## Calculated onset of strong absorption and median optical transition energy of crystals of two elements

For 9 crystals of two elements, the onset of strong absorption and median optical transition energy listed here come from calculations with mBJ, carried out in VASP. Before these calculations, the crystal structures had been relaxed with a different method, HSE06. The mean atomic mass listed in the table is not a result of the calculations. It follows directly from the chemical formula.

```
crystal	structure	onset of absorption above 10 per μm (eV)	mean atomic mass (u)	median optical transition energy (eV)
BeO	P4_2/mnm	10.071	13	16.9
SiC	zinc blende	5.648	20	8.3
SiC	P3m1	5.572	20	8.4
BeS	P4_2/mnm	6.411	21	8.5
BP	zinc blende	4.368	21	6.8
FeSi	P2_13	0.990	42	2.1
BAs	zinc blende	3.890	43	6.1
MgSe	zinc blende	5.048	52	7.4
Ta2O5	C2/m	5.133	63	9.4
```

The median optical transition energy spans a range from 2.1 eV for FeSi up to 16.9 eV for BeO. In most cases, the crystals with the higher median optical transition energy are also the ones with the higher onset of strong absorption. Not every crystal follows suit. Although Ta2O5 exceeds SiC (zinc blende) in median optical transition energy, with 9.4 eV against 8.3 eV, its onset of strong absorption of 5.133 eV is lower than that of SiC (zinc blende), which is 5.648 eV.